Table of band gaps for crystals of space group Pnma

This page collects the band gaps of 16 crystals of space group Pnma, as calculated with PBE in ABINIT 10.8.3. For the structures, we used geometries relaxed with PBEsol. No calculation is needed for the mean atomic mass, which is fixed by the chemical formula.

\begin{tabular}{lrr}
\hline
crystal & band gap (eV) & mean atomic mass (u) \\
\hline
TiSe & 0.0 & 63 \\
LiMgN & 2.4 & 15 \\
CsPbCl3 & 3.3 & 89 \\
PbF2 & 4.3 & 82 \\
WS2 & 0.0 & 83 \\
BaI2 & 3.2 & 130 \\
SrZrO3 & 3.8 & 45 \\
ZnSiO3 & 3.9 & 28 \\
PtSi & 0.0 & 112 \\
CsPbBr3 & 2.9 & 116 \\
BaBr2 & 4.2 & 99 \\
LiMgAs & 1.4 & 35 \\
LiClO3 & 4.9 & 18 \\
TiB & 0.0 & 29 \\
TiPtSi & 0.0 & 90 \\
TiO2 & 3.2 & 27 \\
\hline
\end{tabular}

There is no clear trend linking the band gap to the mean atomic mass in this set. The 4 crystals that contain oxygen have a mean band gap of 4.0 eV, compared with 1.8 eV for the rest.